**Results for crystals that contain lead: maximum zone-centre phonon frequency without LO shift and density**

For 9 crystals that contain lead, the maximum zone-centre phonon frequency without LO shift and density were calculated with Quantum ESPRESSO at the PBE level. The results are given in the table.

| crystal | structure | max. phonon at Γ, no LO shift (cm⁻¹) | density (g/cm³) |
|---|---|---|---|
| GePb7 | P-43m | 150.9 | 7.67 |
| PbO2 | rutile | 577.0 | 8.97 |
| Pb4SeS3 | Pm-3m | 103.1 | 7.47 |
| Pb2TeS | P4/mmm | 84.7 | 7.55 |
| HfPb | CsCl type | 111.3 | 13.44 |
| YPbPS | P4/mmm | 197.6 | 6.05 |
| CdPbSeS | P6_3mc | 208.2 | 6.02 |
| PbSnS2 | Pmm2 | 132.9 | 6.13 |
| GePbI4 | C2/m | 91.2 | 5.55 |

Among the crystals listed, the maximum zone-centre phonon frequency without LO shift is highest for PbO2, at 577.0 cm⁻¹, and lowest for Pb2TeS, at 84.7 cm⁻¹. From the values obtained, no clear connection between the density and the maximum zone-centre phonon frequency without LO shift is found.